**Crystals of space group P-3m1 that contain tin: density, maximum zone-centre phonon frequency without LO shift and minimum optical phonon frequency**

This table covers 11 crystals of space group P-3m1 that contain tin. It shows the density, maximum zone-centre phonon frequency without LO shift and minimum optical phonon frequency of each. The values were computed with PBEsol, using GPAW 26.7.0.

```
crystal	density (g/cm³)	max. phonon at Γ, no LO shift (cm⁻¹)	min. optical phonon at Γ (cm⁻¹)
Ba2SnS3	4.62	236	22
Sn3Te2Se	6.54	143	30
SrSn2Sb2	5.85	129	35
Ge3Sn	5.44	273	36
SnPb2Te2S	7.63	179	38
Sn2PbSe2S	6.79	197	40
Sn3SeS2	5.65	225	41
CuAu3Sn4	10.94	215	42
Si3Sn	3.62	469	45
Mg2SnS3	3.72	344	75
CuAuSn2	10.13	213	84
```

The highest density belongs to CuAu3Sn4, with 10.94 g/cm³. The lowest belongs to Si3Sn, with 3.62 g/cm³. Crystals with a higher density mostly have a lower maximum zone-centre phonon frequency without LO shift. This is a tendency, not a strict rule. Compare CuAu3Sn4 with SrSn2Sb2. The density is higher for CuAu3Sn4, at 10.94 g/cm³ against 5.85 g/cm³. The maximum zone-centre phonon frequency without LO shift of CuAu3Sn4, 215 cm⁻¹, is nevertheless higher than that of SrSn2Sb2, 129 cm⁻¹.